**Calculated band gap and lattice parameter a for crystals of space group P4mm that contain lead**

Each of the 18 crystals of space group P4mm that contain lead in the table was calculated with PBE in VASP 6.6.1, and the table gives the resulting band gap and lattice parameter a. The calculations describe the crystals as given, but they cannot show whether each one can be made, and some have so far existed only on paper.

| crystal | band gap (eV) | a (Å) |
|---|---|---|
| Ti2SnPb3O9 | 1.15 | 3.8656 |
| HfTi2Pb3O9 | 1.77 | 3.9321 |
| Zn2PbBiP | 0.00 | 4.0500 |
| Mn2Pb2AsP | 0.00 | 4.0700 |
| Zn2PbSbP | 0.00 | 4.0818 |
| SnPbO3 | 0.86 | 4.1305 |
| HfPbO3 | 2.29 | 4.1462 |
| Zn3Pb3Se4S2 | 0.00 | 4.1633 |
| BaZrHfPbO6 | 3.13 | 4.1902 |
| BaZrSnPbO6 | 2.14 | 4.1966 |
| Cd3Pb3Se4S2 | 0.00 | 4.2334 |
| Hg3Pb3Se4S2 | 0.00 | 4.2534 |
| Na2Al2SiPb | 0.00 | 4.2890 |
| ZrPbS3 | 1.17 | 4.8983 |
| ZrPbSe3 | 0.74 | 5.1195 |
| Ti2SnPbO6 | 1.11 | 5.4153 |
| NaPb2BiO6 | 0.30 | 5.6062 |
| ZrRuPb2O6 | 0.00 | 5.7900 |

- The largest lattice parameter a in the table belongs to ZrRuPb2O6 (5.7900 Å), the smallest to Ti2SnPb3O9 (3.8656 Å).
- Within this set, there is no evident tendency linking lattice parameter a with band gap.
- In the series Zn3Pb3Se4S2 4.1633 Å, Cd3Pb3Se4S2 4.2334 Å, Hg3Pb3Se4S2 4.2534 Å, only one element changes, moving down a group of the periodic table, and the lattice parameter a rises at each step.
- With lattice parameters a of 4.1902 Å and 4.2334 Å, BaZrHfPbO6 and Cd3Pb3Se4S2 are almost alike in this respect, but the band gap is 3.13 eV for BaZrHfPbO6 and 0.00 eV for Cd3Pb3Se4S2.